For this report I calculated the maximum shift of a host atom, outward shift of the neighbours and density of states near the Fermi level of 12 tungsten vacancies with r2SCAN, using VASP, and the results are collected in the table.

\begin{tabular}{lrrrrr}
\hline
crystal & crystal structure & defect & max. shift of a host atom (Å) & mean outward shift of neighbours (Å) & DOS within 0.4 eV of the Fermi level (states/eV per atom) \\
\hline
WSnO4 & I4\_1md & W vacancy, cell of 23 atoms & 0.4 & 0.253 & 0.20 \\
TaW2C3 & P-6m2 & W vacancy, cell of 23 atoms & 0.1 & 0.114 & 0.35 \\
TaWN2 & Pmm2 & W vacancy, cell of 31 atoms & 0.1 & 0.067 & 0.21 \\
ZrWC & P3m1 & W vacancy, cell of 26 atoms & 0.1 & 0.064 & 0.46 \\
TaW2CN2 & P3m1 & W vacancy (next to 6 N), cell of 23 atoms & 0.1 & 0.063 & 0.26 \\
WMoN2 & P6\_3/mmc & W vacancy, cell of 31 atoms & 0.2 & 0.038 & 0.31 \\
TaNbW5Mo & R3m & W vacancy (next to 1 Mo, 1 Nb, 3 Ta and 9 W), cell of 31 atoms & 0.1 & -0.025 & 0.53 \\
NbW3 & Cmmm & W vacancy (8-fold site), cell of 35 atoms & 0.1 & -0.032 & 0.55 \\
NbAlWC & P6\_3mc & W vacancy, cell of 31 atoms & 0.1 & -0.034 & 0.35 \\
WP & WC type & W vacancy, cell of 35 atoms & 0.1 & -0.047 & 0.37 \\
TiW & CsCl type & W vacancy, cell of 31 atoms & 0.1 & -0.047 & 1.38 \\
Nb2W3 & I4/mmm & W vacancy (next to 4 Nb and 4 W), cell of 24 atoms & 0.1 & -0.052 & 0.65 \\
\hline
\end{tabular}

I found the highest density of states near the Fermi level for the W vacancy in TiW, at 1.38 states/eV per atom, while the lowest belongs to the W vacancy in WSnO4, at 0.20 states/eV per atom. There is a rough trend in the table. The crystals with a larger outward shift of the neighbours usually have a lower density of states near the Fermi level. For the W vacancy in TaW2C3 and the W vacancy in TaW2CN2, the relation is reversed. The outward shift of the neighbours of the W vacancy in TaW2C3 is larger (0.114 Å against 0.063 Å), but its density of states near the Fermi level is higher (0.35 states/eV per atom against 0.26 states/eV per atom). The mean density of states near the Fermi level is 0.26 states/eV per atom among the 3 crystals that contain nitrogen and 0.54 states/eV per atom among those that do not.